Calculated maximum gap near the Fermi level and maximum atomic spin moment for point defects in crystals that contain chromium

Using VASP with LAK, we computed the maximum gap near the Fermi level and maximum atomic spin moment of 7 point defects in crystals that contain chromium. The table gives the values. Structure relaxation had been done in advance, with PBEsol.

```
crystal,crystal structure,defect,max. gap near the Fermi level (eV),max. spin moment of an atom (μB)
MgCr2O4,I4_1/amd,"Zn-doped, cell of 28 atoms",2.752,2.832
Cr2CdS4,spinel,25% Co,1.233,3.003
CrAgS2,R3m,"S vacancy (6-fold site), −2% biaxial strain in the (0001) plane, cell of 27 atoms",0.921,3.074
NaCrSe2,R-3m,14.3% Pt,1.284,3.101
CrGeTe3,–,"Sb-doped, sheet, cell of 30 atoms",0.301,3.198
CuCrO2,C2/m,"Cr-on-Cu antisite, cell of 32 atoms",1.095,3.964
CrAuS2,R-3m,"Cr-on-Au antisite, cell of 32 atoms",0.481,4.126
```

At the top of the range for maximum gap near the Fermi level was Zn-doped MgCr2O4 with 2.752 eV. At the bottom was Sb-doped CrGeTe3 with 0.301 eV. Crystals with a larger maximum gap near the Fermi level mostly had a smaller maximum atomic spin moment, though not in every case. The trend did not hold for NaCrSe2 with 14.3% Pt and Cr2CdS4 with 25% Co: NaCrSe2 with 14.3% Pt had the larger maximum gap near the Fermi level (1.284 eV, against 1.233 eV for Cr2CdS4 with 25% Co), but its maximum atomic spin moment, 3.101 μB, was larger than that of Cr2CdS4 with 25% Co, 3.003 μB.